The table covers 12 crystals that contain tantalum. Its columns give the density, mean nearest-neighbour distance and formation energy, computed with optB88-vdW in SIESTA. Mean atomic mass comes from the chemical formula alone. No calculation was needed for it.

<table>
<tr><th>crystal</th><th>structure</th><th>mean atomic mass (u)</th><th>density (g/cm³)</th><th>mean nearest-neighbour distance (Å)</th><th>formation energy (eV/atom)</th></tr>
<tr><td>Ta3Nb5</td><td>Pmmm</td><td>125.9</td><td>11.54</td><td>2.8578</td><td>-0.0003</td></tr>
<tr><td>Ta3Nb3W2</td><td>Pmmm</td><td>148.7</td><td>14.07</td><td>2.8300</td><td>-0.0268</td></tr>
<tr><td>Ta3Si4Ge2</td><td>C222</td><td>88.9</td><td>9.50</td><td>2.6010</td><td>-0.2441</td></tr>
<tr><td>YTaIBr7</td><td>P1</td><td>95.6</td><td>4.79</td><td>2.5863</td><td>-1.6635</td></tr>
<tr><td>YTaBr7Cl</td><td>P1</td><td>86.5</td><td>4.56</td><td>2.5448</td><td>-1.7568</td></tr>
<tr><td>TaNbC2</td><td>P-6m2</td><td>74.5</td><td>10.56</td><td>2.2774</td><td>-0.3173</td></tr>
<tr><td>HfTa4NbC6</td><td>P3m1</td><td>88.9</td><td>12.86</td><td>2.2469</td><td>-0.8101</td></tr>
<tr><td>TaNbN2</td><td>P-6m2</td><td>75.5</td><td>11.39</td><td>2.2374</td><td>-1.5526</td></tr>
<tr><td>HfTa3O8</td><td>C2/m</td><td>70.8</td><td>9.68</td><td>2.0400</td><td>-3.1136</td></tr>
<tr><td>TiTa2NbO8</td><td>Immm</td><td>52.6</td><td>7.47</td><td>2.0260</td><td>-3.0301</td></tr>
<tr><td>NaLiTaNbO6</td><td>C2</td><td>40.0</td><td>5.07</td><td>2.0113</td><td>-2.8466</td></tr>
<tr><td>Ta2O5</td><td>Pmm2</td><td>63.1</td><td>8.29</td><td>1.9445</td><td>-3.1352</td></tr>
</table>

Crystals with a higher mean atomic mass tend to have a larger mean nearest-neighbour distance as well. The rule is not strict. HfTa4NbC6 is an exception. Its mean atomic mass is higher than that of YTaBr7Cl (88.9 u against 86.5 u). Yet its mean nearest-neighbour distance is smaller: 2.2469 Å against 2.5448 Å.